# Formation energy, volume per atom and density of states near the Fermi level of crystals that contain tantalum

This entry holds the formation energy, volume per atom and density of states near the Fermi level of 17 crystals that contain tantalum, as calculated with PBE+D3(BJ) in VASP 6.6.1. The mean atomic mass is not a calculated result. It follows directly from the formula.

| crystal | structure | formation energy (eV/atom) | mean atomic mass (u) | volume per atom (Å³) | DOS within 0.2 eV of the Fermi level (states/eV per atom) |
|---|---|---|---|---|---|
| TaSe2 | C2/m | -0.798 | 112.96 | 21.0 | 0.42 |
| TaSn2Te3Se3 | P3m1 | -0.276 | 115.34 | 26.2 | 0.57 |
| TaBiSe4 | P2/m | -0.496 | 117.64 | 25.2 | 0.18 |
| TaWSe4 | P-6m2 | -0.667 | 113.45 | 20.6 | 0.43 |
| HfTaTe2Se2 | Pm | -0.786 | 128.76 | 24.6 | 0.45 |
| TaFeP2I2 | P-6m2 | -0.137 | 92.09 | 20.4 | 0.61 |
| TaIrS4 | P2/m | -0.768 | 83.57 | 18.2 | 0.25 |
| HfTaSe4 | P2/m | -1.039 | 112.55 | 22.4 | 0.35 |
| TaWTe3Se | P3m1 | -0.268 | 137.76 | 23.8 | 0.67 |
| TaMoTe2S2 | P3m1 | -0.644 | 99.37 | 21.2 | 0.61 |
| TaBiI | P3m1 | 0.054 | 172.28 | 26.4 | 0.71 |
| TaMo2Se3S3 | P3m1 | -0.878 | 78.44 | 18.8 | 0.27 |
| TaMoSb2Cl2 | P-6m2 | -0.329 | 98.55 | 20.7 | 0.59 |
| TaWAs2Cl2 | P-6m2 | -0.064 | 97.59 | 18.4 | 0.54 |
| TaWSe2S2 | C2/m | -0.719 | 97.81 | 19.2 | 0.49 |
| ScTaBi2Cl2 | P2/m | -0.598 | 119.13 | 24.1 | 0.51 |
| Ta2PdSe4S2 | Cm | -0.767 | 94.26 | 20.4 | 0.15 |

Broadly, a higher formation energy comes with a higher density of states near the Fermi level in this table, although the pattern is not strict. The tendency does not hold for TaBiSe4 and HfTaTe2Se2. Although TaBiSe4 has the higher formation energy, -0.496 eV/atom compared with -0.786 eV/atom, its density of states near the Fermi level of 0.18 states/eV per atom is lower than the 0.45 states/eV per atom of HfTaTe2Se2.